Using UPET and PET-MAD-S 1.6, the density, shear modulus, mean nearest-neighbour distance and bulk modulus were calculated for 8 crystals that contain palladium, as listed in the table below.

| crystal | structure | density (g/cm³) | shear modulus (GPa) | mean nearest-neighbour distance (Å) | bulk modulus (GPa) |
|---|---|---|---|---|---|
| InAu2Pd | P4/mmm | 14.58 | 21 | 2.848 | 117.25 |
| PdW3Si3Ge2 | Fmm2 | 11.46 | 93 | 2.620 | 200.11 |
| YPd3Ge | P4mm | 8.64 | 38 | 2.517 | 115.89 |
| AuPdSn8 | C222 | 8.36 | 19 | 2.820 | 53.94 |
| AuPdSn8 | P2/c | 8.36 | 19 | 2.830 | 54.53 |
| MgPd | R-3m | 6.65 | 24 | 2.693 | 86.04 |
| TiPdSi2 | Pmc2_1 | 5.94 | 37 | 2.454 | 139.71 |
| Rb2AgPdF6 | I4/mmm | 5.10 | 20 | 2.280 | 62.13 |

The highest bulk modulus belongs to PdW3Si3Ge2, and the lowest to AuPdSn8 (C222). A higher shear modulus tends to come with a higher bulk modulus in this table. YPd3Ge and InAu2Pd go against this: YPd3Ge has a shear modulus of 38 GPa and InAu2Pd one of 21 GPa, but the bulk modulus is 115.89 GPa for YPd3Ge and 117.25 GPa for InAu2Pd, so that of YPd3Ge is lower.